All values in the table were calculated with PBE using CP2K 2026.2. They cover the density of states near the Fermi level, maximum atomic spin moment and degree of spin polarisation near the Fermi level of 9 crystals that contain arsenic. Structure relaxation was done separately, with PBEsol, before these calculations.

| crystal | structure | DOS within 0.2 eV of the Fermi level (states/eV per atom) | max. spin moment of an atom (μB) | degree of spin polarisation (%) |
|---|---|---|---|---|
| SrCo2As2 | I4/mmm | 0.66 | 0.485 | 28 |
| CaCo2As2 | I4/mmm | 0.52 | 0.660 | 23 |
| Ti4MoAs4C | P3m1 | 0.93 | 0.668 | 3 |
| Fe2AsBr | P-6m2 | 1.05 | 2.298 | 34 |
| VCrAs2 | P-3m1 | 0.59 | 3.012 | 20 |
| Mn2AlAs3 | P-6m2 | 0.55 | 3.375 | 9 |
| MnCuAs | Pmm2 | 0.52 | 3.832 | 11 |
| Mn2Au2SbAs | P4mm | 0.48 | 4.149 | 11 |
| MnPd2As | Heusler | 0.38 | 4.423 | 9 |

Fe2AsBr has the highest density of states near the Fermi level in the table (1.05 states/eV per atom), and MnPd2As has the lowest density of states near the Fermi level (0.38 states/eV per atom). A higher density of states near the Fermi level mostly goes with a smaller maximum atomic spin moment.

VCrAs2 and CaCo2As2 do not follow this: VCrAs2 has the higher density of states near the Fermi level (0.59 states/eV per atom against 0.52 states/eV per atom), but its maximum atomic spin moment is larger (3.012 μB against 0.660 μB). Fe2AsBr and SrCo2As2 also depart from the trend. The density of states near the Fermi level of Fe2AsBr is higher, 1.05 states/eV per atom compared with 0.66 states/eV per atom, but its maximum atomic spin moment of 2.298 μB is larger than the 0.485 μB of SrCo2As2. Splitting the table into the 4 crystals that contain manganese and the rest gives mean densities of states near the Fermi level of 0.48 states/eV per atom and 0.75 states/eV per atom.